**Computed band gap, electron affinity and ionisation energy of films that contain arsenic**

In this experiment 10 films that contain arsenic were calculated with HSE06@PBE in GPAW 26.7.0, and their band gap, electron affinity and ionisation energy are set out below. Geometries were taken from a prior relaxation with PBEsol.

| crystal | crystal structure | film | band gap (eV) | electron affinity (eV) | ionisation energy (eV) |
|---|---|---|---|---|---|
| GaInAsP(010) | Pm | 6.1 Å | 1.1 | 4.4 | 5.5 |
| Al2GaAs3(010) | Imm2 | 18.1 Å | 1.6 | 4.0 | 5.6 |
| AlGaInAs3(100) | Imm2 | 8.2 Å | 1.6 | 3.8 | 5.3 |
| Al5As2P3(010) | Imm2 | 9.8 Å | 1.6 | 4.4 | 6.1 |
| MgGeAs2(010) | Pna2_1 | 8.4 Å | 1.7 | 3.9 | 5.6 |
| Ga2AsN(010) | Cm | 5.3 Å | 2.0 | 3.9 | 5.9 |
| GaAlAs2(11-20) | P3m1 | 8.0 Å | 2.1 | 3.7 | 5.7 |
| NaLiAsPN4(100) | I-4 | 12.4 Å | 2.3 | 3.1 | 5.3 |
| AlGa2As3(100) | Imm2 | 4.0 Å | 2.4 | 3.4 | 5.8 |
| Al3InAs4(010) | Cm | 4.1 Å | 2.5 | 3.4 | 5.9 |

On the whole, the electron affinity is smaller where the band gap is larger. The tendency fails for MgGeAs2(010) relative to AlGaInAs3(100): the band gap is larger for MgGeAs2(010) (1.7 eV, as against 1.6 eV), whereas the electron affinity is larger (3.9 eV, as against 3.8 eV).